## Elastic constant C12 and Young's modulus for a set of crystals of space group Fm-3m that contain bromine

All values in the table below are results of calculations with MACE-MPA-0 in MACE. They give the elastic constant C12 and Young's modulus of 8 crystals of space group Fm-3m that contain bromine.

\begin{tabular}{lrr}
\hline
crystal & C12 (GPa) & Young's modulus (GPa) \\
\hline
Rb2TeBr6 & 7.1 & 11.40 \\
Rb2SnBr6 & 5.4 & 12.68 \\
Rb2SeBr6 & 8.4 & 12.74 \\
Rb2PtBr6 & 5.9 & 16.14 \\
KBa2BrO6 & 32.2 & 93.15 \\
Ba2NaBrO6 & 46.0 & 100.03 \\
Ba2LiBrO6 & 66.1 & 110.78 \\
NaSr2BrO6 & 49.0 & 128.48 \\
\hline
\end{tabular}

Of all crystals listed, NaSr2BrO6 has the highest Young's modulus (128.48 GPa) and Rb2TeBr6 the lowest (11.40 GPa). A higher Young's modulus goes, as a rule, with a higher elastic constant C12. A counterexample is provided by Rb2SnBr6 and Rb2TeBr6. The Young's modulus is 12.68 GPa for Rb2SnBr6 and 11.40 GPa for Rb2TeBr6, so that of Rb2SnBr6 is higher. The elastic constant C12 is 5.4 GPa for Rb2SnBr6 and 7.1 GPa for Rb2TeBr6, so that of Rb2SnBr6 is lower. Averaged over the 4 crystals that contain oxygen, the Young's modulus is 108.11 GPa, compared with 13.24 GPa for the others.